Table of Poisson's ratio, Young's modulus and bulk modulus for crystals of space group Pm

Here is what I got for 10 crystals of space group Pm. The table lists their Poisson's ratio, Young's modulus and bulk modulus, all calculated with PET-OMat-S in UPET.

| crystal | Poisson's ratio | Young's modulus (GPa) | bulk modulus (GPa) |
|---|---|---|---|
| MgCdCo2O4 | 0.383 | 79.2 | 111.15 |
| Pd3Pt2IrSi3 | 0.357 | 142.8 | 166.66 |
| CoNi2Si2Ge | 0.337 | 163.3 | 167.30 |
| Ti4Nb4Si5Ge3 | 0.322 | 140.9 | 132.05 |
| In2B2AsP3 | 0.314 | 70.7 | 63.22 |
| Zn2CdHgTe2Se2 | 0.313 | 47.0 | 41.81 |
| AlIn3SbN3 | 0.303 | 92.2 | 77.89 |
| Ni2PtIrSi4 | 0.296 | 217.5 | 178.17 |
| Ga4Sb2AsP | 0.247 | 79.9 | 52.63 |
| B4Sb2AsP | 0.166 | 233.6 | 116.40 |

I see a tendency for a higher Young's modulus to come with a higher bulk modulus, with a few entries that don't follow it. It doesn't hold for every pair. For B4Sb2AsP I get a Young's modulus of 233.6 GPa and a bulk modulus of 116.40 GPa, for Pd3Pt2IrSi3 a Young's modulus of 142.8 GPa and a bulk modulus of 166.66 GPa, so B4Sb2AsP has the higher Young's modulus but its bulk modulus is lower.